### Mean nearest-neighbour distance and density of states near the Fermi level of crystals of space group P4/mmm

For this report, 12 crystals of space group P4/mmm were studied. Their mean nearest-neighbour distance and density of states near the Fermi level, as calculated with r2SCAN+D3(BJ) in VASP 6.6.1, are shown in the table.

| crystal | mean nearest-neighbour distance (Å) | DOS within 0.2 eV of the Fermi level (states/eV per atom) |
|---|---|---|
| HgGeF6 | 1.9270 | 0.10 |
| Li2MgCuF6 | 2.0872 | 0.11 |
| HgPbF6 | 2.1166 | 0.13 |
| LiCdH2 | 2.0861 | 0.16 |
| CsLaPb2O6 | 2.2995 | 0.22 |
| GaInS2 | 2.7021 | 0.33 |
| InAuO2 | 2.2178 | 0.36 |
| GaInSe2 | 2.8175 | 0.36 |
| GaInTe2 | 3.0130 | 0.42 |
| Al2SbP | 2.6779 | 0.47 |
| ScAuO2 | 2.1747 | 0.48 |
| PbP | 2.8626 | 0.50 |

Looking at the mean nearest-neighbour distance, the two ends of the range are GaInTe2 with 3.0130 Å and HgGeF6 with 1.9270 Å. Crystals with a larger mean nearest-neighbour distance mostly have a higher density of states near the Fermi level as well, although this is a tendency and not a strict rule.

GaInS2 departs from this tendency: its mean nearest-neighbour distance is larger than that of ScAuO2 (2.7021 Å against 2.1747 Å), yet its density of states near the Fermi level is lower (0.33 states/eV per atom against 0.48 states/eV per atom). Likewise, GaInSe2 does not follow the pattern when it is compared with Al2SbP. With 2.8175 Å for GaInSe2 and 2.6779 Å for Al2SbP, GaInSe2 has the larger mean nearest-neighbour distance, but its density of states near the Fermi level is lower (0.36 states/eV per atom against 0.47 states/eV per atom). The series GaInS2 2.7021 Å, GaInSe2 2.8175 Å, GaInTe2 3.0130 Å changes only one element, which moves down a group of the periodic table. The mean nearest-neighbour distance increases at each step.